Net spin moments per atom of crystals of space group P4/mmm

For this exercise we computed the net spin moments per atom of 8 crystals of space group P4/mmm with HSE06, using VASP, and collected the results in the following table. The crystal structures used here had been relaxed beforehand with PBE. Unlike the other columns, the mean atomic mass was not calculated but simply follows from the formula of each crystal.

```
crystal    net moment per atom (μB)  mean atomic mass (u)
Ba2HfVO6                      0.100                    60
Ba2TiVO6                      0.100                    47
Sr2HfRuO6                     0.212                    55
Ba2TaFeO6                     0.500                    61
TaFeSn2O6                     0.500                    57
Sr2Fe2O5                      0.889                    41
LaYFe2O6                      1.000                    44
Eu2TeS                        3.500                   116
```

If you compare the mean atomic mass with the net spin moment per atom, you will not find a consistent pattern in this table. For the 3 crystals in the table that contain barium, the net spin moment per atom averages 0.233 μB. The other crystals have a mean net spin moment per atom of 1.220 μB.